Maximum shift of a host atom and outward shift of the neighbours for a set of point defects in crystals that contain cadmium

Using PET-MAD-S 1.6 in UPET, we obtained the maximum shift of a host atom and outward shift of the neighbours of 12 point defects in crystals that contain cadmium. The table shows them.

```
crystal     crystal structure                                                                        defect  max. shift of a host atom (Å)  mean outward shift of neighbours (Å)
CaLaCd2               Heusler                                           Ca-on-La antisite, cell of 32 atoms                           0.03                                   0.0
Al2Cd                  I4/mmm                                           Al-on-Cd antisite, cell of 27 atoms                           0.04                                   0.0
Zn2CdHgS4                P3m1                                           Cd-on-Hg antisite, cell of 32 atoms                           0.04                                   0.0
CdHg2Te3                   C2  Hg-on-Cd antisite, −1.2% biaxial strain in the (001) plane, cell of 24 atoms                           0.06                                   0.0
Cd3TeSeS                 P3m1                              Se-on-S antisite (site 2 of 2), cell of 36 atoms                           0.09                                   0.1
CdSn3Se4                 R-3m                            Sn-on-Se antisite (next to 6 Sn), cell of 32 atoms                           0.13                                   0.0
Cd5HgTeSe5               P3m1                             Te-on-Se antisite (site 5 of 5), cell of 36 atoms                           0.13                                   0.1
Cd2TeSe                  P3m1                                           Se-on-Te antisite, cell of 36 atoms                           0.16                                  −0.1
CdZnS2                 P6_3mc                                           Cd-on-Zn antisite, cell of 32 atoms                           0.18                                   0.1
Cd5HgS6                  P3m1                                    Cd vacancy (site 3 of 5), cell of 35 atoms                           0.19                                  −0.1
Zn2CdHgSe4               P3m1                          Se vacancy (next to 1 Cd and 3 Hg), cell of 31 atoms                           0.73                                  −0.3
Cd2HgTeS2                P3m1                                           Te-on-Hg antisite, cell of 24 atoms                           1.43                                   0.3
```

Here, knowing the maximum shift of a host atom says little about the outward shift of the neighbours. The maximum shift of a host atom is largest for the Te-on-Hg antisite in Cd2HgTeS2, at 1.43 Å, and smallest for the Ca-on-La antisite in CaLaCd2, at 0.03 Å.